What follows are calculated bulk modulus, minimum optical phonon frequency and volume per atom for 11 crystals that contain iridium. I did the calculations in MACE 0.3.16 at the MACE-MPA-0 level. Keep in mind that the mean atomic mass is not a computed result. It is fixed by the composition.

| crystal | structure | bulk modulus (GPa) | mean atomic mass (u) | min. optical phonon at Γ (cm⁻¹) | volume per atom (Å³) |
|---|---|---|---|---|---|
| NiIr3Si8 | Pmmm | 178.06 | 71.67 | 61 | 15.09 |
| RhIr3O8 | Cmmm | 240.31 | 67.30 | 123 | 11.06 |
| FeNi4Ir2Ge | P4/mmm | 220.72 | 93.46 | 71 | 12.36 |
| Ir4Si3Ge | Pm | 190.61 | 115.72 | 64 | 14.79 |
| TaIr2W | P4/mmm | 316.60 | 187.31 | 68 | 15.54 |
| Ni2Ir7 | P-31m | 352.99 | 162.55 | 87 | 13.85 |
| Sr2TiIrO6 | P4/mmm | 171.24 | 51.13 | -82 | 12.52 |
| NbPtIrW | Pmm2 | 310.85 | 166.01 | 75 | 15.66 |
| Co5Ir3Si8 | Cm | 177.80 | 68.50 | 55 | 12.82 |
| ScVIr6B | F-43m | 291.72 | 140.00 | 71 | 14.01 |
| MnCoIrSi | F-43m | 226.85 | 83.54 | 170 | 12.50 |

I see a general trend: a higher minimum optical phonon frequency usually comes with a higher bulk modulus. One case that goes against this is MnCoIrSi and TaIr2W: MnCoIrSi has the higher minimum optical phonon frequency of the two (170 cm⁻¹ against 68 cm⁻¹), yet its bulk modulus of 226.85 GPa is lower than the 316.60 GPa of TaIr2W.

If you see a negative frequency in the table, please read it as an imaginary one. I take that as a sign that the structure is not stable in this form.